For 14 aluminium-doped crystals we calculated the maximum gap near the Fermi level, change in volume per atom and distance to the site's neighbours with PBE, using GPAW. The results are collected in the table below.

| crystal | crystal structure | defect | max. gap near the Fermi level (eV) | change in volume (%) | mean distance to neighbours (Å) |
|---|---|---|---|---|---|
| ZnBeTeSe | P3m1 | Al-doped, cell of 36 atoms | 1.290 | 2.42 | 2.5996 |
| Mg3ZnF8 | Pmmm | Al-doped, cell of 36 atoms | 4.806 | 1.49 | 1.8692 |
| SiGe | Cm | Al-doped, cell of 24 atoms | 0.375 | 1.17 | 2.4621 |
| SiC | P6_3mc | Al-doped, cell of 32 atoms | 2.020 | 1.02 | 1.9884 |
| SiSnC2 | R3m | Al-doped, cell of 28 atoms | 1.110 | 0.80 | 2.0855 |
| Si | diamond | Al-doped, cell of 32 atoms | 0.538 | 0.79 | 2.4399 |
| Cu2ZnSnS4 | I-42m | Al-doped, cell of 32 atoms | 0.283 | 0.63 | 2.2904 |
| Si2Ge | P3m1 | Al-doped, cell of 24 atoms | 0.399 | 0.57 | 2.4432 |
| Si5Ge | P-3m1 | Al-doped, cell of 48 atoms | 0.303 | 0.27 | 2.4330 |
| Ge3N4 | I-43d | Al-doped, cell of 28 atoms | 1.514 | 0.25 | 1.8788 |
| GaAs | zinc blende | Al-doped, cell of 32 atoms | 0.238 | -0.10 | 2.4844 |
| HfSnO4 | Cmmm | Al-doped, +1.6% biaxial strain in the (100) plane, cell of 24 atoms | 2.218 | -1.19 | 2.0213 |
| SiGeSnN4 | Pm | Al-doped, cell of 28 atoms | 1.872 | -1.50 | 1.8448 |
| Si3Sn | R3 | Al-doped, cell of 24 atoms | 0.258 | -1.57 | 2.5289 |

Broadly speaking, the maximum gap near the Fermi level and the distance to the site's neighbours move in opposite directions: where the former is larger, the latter is usually smaller. Al-doped ZnBeTeSe and Al-doped Cu2ZnSnS4 depart from this pattern: with 1.290 eV against 0.283 eV, Al-doped ZnBeTeSe has the larger maximum gap near the Fermi level, yet its distance to the site's neighbours of 2.5996 Å is larger than the 2.2904 Å found for Al-doped Cu2ZnSnS4.